# Properties of crystals that contain nickel: maximum atomic spin moment and volume per atom

This table contains maximum atomic spin moment and volume per atom of 10 crystals that contain nickel, computed at the PBE level with VASP 6.6.1. Unlike the other columns, the mean atomic mass follows from the formula alone.

| crystal | structure | max. spin moment of an atom (μB) | mean atomic mass (u) | volume per atom (Å³) |
|---|---|---|---|---|
| Fe2Ni | P-3m1 | 2.57 | 56.8 | 11.53 |
| SrNiAs | P2_13 | 0.00 | 73.7 | 21.86 |
| Lu2Ni12P7 | P-6 | 0.00 | 60.5 | 12.19 |
| Zn2GaNi20B6 | Fm-3m | 0.00 | 49.6 | 9.95 |
| Mg18FeCo4Ni3 | Cm | 2.42 | 34.8 | 17.75 |
| Fe2Co2NiPt | Amm2 | 2.79 | 80.6 | 12.16 |
| YIn2Ni9 | P4/mbm | 0.21 | 70.6 | 13.61 |
| Nb4Ni2C | Fd-3m | 0.00 | 71.6 | 14.42 |
| Ni6W6C | Fd-3m | 0.00 | 112.9 | 12.50 |
| TaNbNi6 | P4/mmm | 0.32 | 78.3 | 12.50 |

SrNiAs shows the largest volume per atom of the table and Zn2GaNi20B6 the smallest. Across the table, the volume per atom shows no clear dependence on the maximum atomic spin moment.